On the maximum gap near the Fermi level, change in volume per atom and distance to the site's neighbours of point defects in crystals that contain arsenic

Collected below are the maximum gap near the Fermi level, change in volume per atom and distance to the site's neighbours of 9 point defects in crystals that contain arsenic, obtained from PBE calculations carried out with the unnamed plane-wave code.

```
crystal      crystal structure                                                               defect  max. gap near the Fermi level (eV)  change in volume (%)  mean distance to neighbours (Å)
Al6As3P2N                 P31m                                           Er-doped, cell of 36 atoms                               0.340                 1.940                             2.29
Ga2In2AsP3                Cmm2                                           Sb-doped, cell of 32 atoms                               0.294                 1.481                             2.69
Ga6AsP5                     Cm                                           Sn-doped, cell of 36 atoms                               0.540                 1.343                             2.60
Ca2Be4As3P                  Cm                                           Te-doped, cell of 50 atoms                               0.643                 1.130                             2.55
AlGa2AsP2                 P3m1                                           Se-doped, cell of 24 atoms                               1.159                 1.049                             2.56
Ga4In3As2P5                 Cm                                                             11.1% Sn                               0.399                 0.848                             2.61
Ga3As2P                     Cm                                           Ge-doped, cell of 36 atoms                               0.472                 0.830                             2.44
GaAlAs2                 Pmn2_1                                            S-doped, cell of 32 atoms                               0.817                 0.096                             2.49
GaAs                  wurtzite  S-doped, −1.2% biaxial strain in the (0001) plane, cell of 72 atoms                               0.230                -0.213                             2.49
```

No clear relation between maximum gap near the Fermi level and change in volume per atom emerges from this table. Of the crystals listed, Se-doped AlGa2AsP2 has the largest maximum gap near the Fermi level, at 1.159 eV, and S-doped GaAs the smallest, at 0.230 eV. A mean maximum gap near the Fermi level of 0.772 eV holds for the 3 crystals that contain aluminium, and one of 0.430 eV for all other entries.